For 10 crystals of space group P-1, the shear modulus and formation energy were calculated with MACE-MPA-0, using MACE 0.3.16. The results are given in the following table.

```
crystal,shear modulus (GPa),formation energy (eV/atom)
Zr2SiSnO8,98.72,-2.7848
BiSbP2O10,38.18,-1.7876
BiSbAs2O10,28.78,-1.2458
NiPd2PtSi4,63.81,-0.5654
Li4SnO4,40.26,-1.9403
TiSi2GeO8,157.19,-2.5971
Li4Sc2BiSbS8,25.21,-1.2337
ZnAl3In,12.54,0.1076
HfSi2GeO8,143.99,-2.6791
ZrSi2GeO8,134.34,-2.6057
```

The shear modulus ranged from 12.54 GPa for ZnAl3In to 157.19 GPa for TiSi2GeO8. In most cases, a higher formation energy was accompanied by a lower shear modulus. An exception to this tendency was TiSi2GeO8: its formation energy was higher than that of Zr2SiSnO8 (-2.5971 eV/atom against -2.7848 eV/atom), yet its shear modulus was higher (157.19 GPa against 98.72 GPa). A mean shear modulus of 145.17 GPa was found for the 3 crystals that contain germanium, and one of 43.93 GPa for the rest.